Distance to the site's neighbours and substitution energy across point defects in crystals that contain cobalt

The table below lists the distance to the site's neighbours and substitution energy of 13 point defects in crystals that contain cobalt, all calculated with PET-OMat-S in UPET.

```
crystal	crystal structure	defect	mean distance to neighbours (Å)	substitution energy (eV)
CoB	Pnma	Mn-doped, cell of 32 atoms	2.1230	0.0
CoNi2S4	spinel	Al-doped, cell of 28 atoms	2.2642	-0.7
FeCo2Si	Heusler	Mn-doped, cell of 32 atoms	2.4618	-0.4
Co	hcp	Ga-doped, cell of 36 atoms	2.5259	-0.4
Al6Co2Ni3Ir	I4/mmm	Cu-doped, cell of 24 atoms	2.5284	0.9
CoNi2RuSi8	Cmmm	Ag-doped, cell of 24 atoms	2.5362	2.7
CoNiSi3Ge	R3m	Al-doped, cell of 24 atoms	2.5527	2.6
CoMoSi	half-Heusler	Pb-doped, cell of 24 atoms	2.5749	1.3
V3Co	Pm-3n	Ni-doped, cell of 32 atoms	2.6115	0.1
CoGe	P2_13	Fe-doped, cell of 32 atoms	2.6558	0.2
Ti2CoNiSi8	Cmmm	Zr-doped, cell of 24 atoms	2.7300	0.0
Ti2CoAuGe2	Pmn2_1	Zn-doped, cell of 24 atoms	2.7750	0.0
TaCo2	cubic Laves	Zr-doped, cell of 24 atoms	2.8574	-0.2
```

There is no clear trend linking distance to the site's neighbours and substitution energy among the entries here.

These are neutral defects, with energies given for exchange of atoms with the pure elements.